**Crystals of three elements: minimum optical phonon frequency and maximum zone-centre phonon frequency without LO shift**

The following 9 crystals of three elements are listed with their minimum optical phonon frequency and maximum zone-centre phonon frequency without LO shift, as calculated with MACE-MPA-0+D3(BJ) in the program MACE 0.3.16. Unlike the other columns, the mean atomic mass is not calculated but taken from the formula of each crystal.

| crystal | min. optical phonon at Γ (cm⁻¹) | max. phonon at Γ, no LO shift (cm⁻¹) | mean atomic mass (u) |
|---|---|---|---|
| Bi2Sb4Te9 (Cm) | 40 | 171.19 | 136.9 |
| HfTeSe (P2/m) | 53 | 190.60 | 128.4 |
| GaInTe2 (R3m) | 41 | 232.16 | 109.9 |
| CuAgCl2 (P4/mmm) | -42 | 236.84 | 60.6 |
| ZrPtS4 (P-3m1) | 28 | 330.64 | 69.1 |
| Sn2SeS3 (P3m1) | 28 | 340.34 | 68.8 |
| LaSbO4 (Pbcn) | 41 | 685.87 | 54.1 |
| Si5PbN8 (R-3m) | 134 | 854.17 | 32.8 |
| RbInH4 (I-4m2) | -141 | 1645.04 | 34.1 |

Among these crystals, the maximum zone-centre phonon frequency without LO shift is highest for RbInH4 and lowest for Bi2Sb4Te9, at 1645.04 cm⁻¹ and 171.19 cm⁻¹ respectively. On the whole, the crystals whose mean atomic mass is higher are those whose maximum zone-centre phonon frequency without LO shift is lower. ZrPtS4 and CuAgCl2 go against this tendency. The mean atomic mass of ZrPtS4 is higher (69.1 u against 60.6 u), while its maximum zone-centre phonon frequency without LO shift is higher: 330.64 cm⁻¹ against 236.84 cm⁻¹. The 3 crystals that contain tellurium have a mean maximum zone-centre phonon frequency without LO shift of 197.98 cm⁻¹, compared with 682.15 cm⁻¹ for the others.

When a phonon frequency in the table is negative, it is in fact imaginary, and the structure cannot be stable in the form shown.